**Computed transverse speed of sound and birefringence for a set of crystals that contain zinc**

For each of the 6 crystals that contain zinc below, the transverse speed of sound and birefringence were calculated with PBEsol, using the unnamed code.

```
crystal     structure  transverse speed of sound (km/s)  birefringence, extraordinary less ordinary index
TiZn2GeO6          R3                              4.04                                            -0.051
Zn3Be2SeS4        R3m                              3.16                                             0.030
La2ZnSiO6         R-3                              2.85                                            -0.039
Zn3BeS4         P-43m                              3.22                                             0.000
Mg2Zn3SeS4      I-4m2                              2.60                                            -0.036
ZnGa2O4        spinel                              3.65                                             0.000
```

Within this set, the transverse speed of sound and the birefringence vary largely independently of each other. Crystals that contain sulfur, of which there are 3, have a mean transverse speed of sound of 2.99 km/s. The rest average 3.51 km/s.